# Calculated mean nearest-neighbour distance, formation energy and band gap of crystals of space group Cmc2_1

Calculations with PBE, run in VASP, supply the mean nearest-neighbour distance, formation energy and band gap of the 6 crystals of space group Cmc2_1 in the table. The formula alone determines the mean atomic mass, so this column is not a calculated result.

<table>
<tr><th>crystal</th><th>mean nearest-neighbour distance (Å)</th><th>formation energy (eV/atom)</th><th>band gap (eV)</th><th>mean atomic mass (u)</th></tr>
<tr><td>TaGaO4</td><td>1.906</td><td>−2.2584</td><td>2.404</td><td>52.44</td></tr>
<tr><td>TaInO4</td><td>1.977</td><td>−2.2449</td><td>2.123</td><td>59.96</td></tr>
<tr><td>TaTlO4</td><td>2.045</td><td>−1.9146</td><td>0.793</td><td>74.89</td></tr>
<tr><td>GaIn2N3</td><td>2.043</td><td>−0.0808</td><td>0.206</td><td>56.90</td></tr>
<tr><td>NbSi2C3</td><td>1.916</td><td>−0.0031</td><td>0.000</td><td>30.85</td></tr>
<tr><td>GeSn3C2</td><td>2.292</td><td>0.6825</td><td>0.000</td><td>75.46</td></tr>
</table>

At the top of the range in mean nearest-neighbour distance stands GeSn3C2 with 2.292 Å. At the bottom stands TaGaO4 with 1.906 Å. As a rule, the crystals with the larger mean nearest-neighbour distance also show the higher mean atomic mass. One exception involves GaIn2N3 and TaInO4. Although GaIn2N3 has the larger mean nearest-neighbour distance, with 2.043 Å against 1.977 Å, its mean atomic mass of 56.90 u is lower than that of TaInO4, 59.96 u.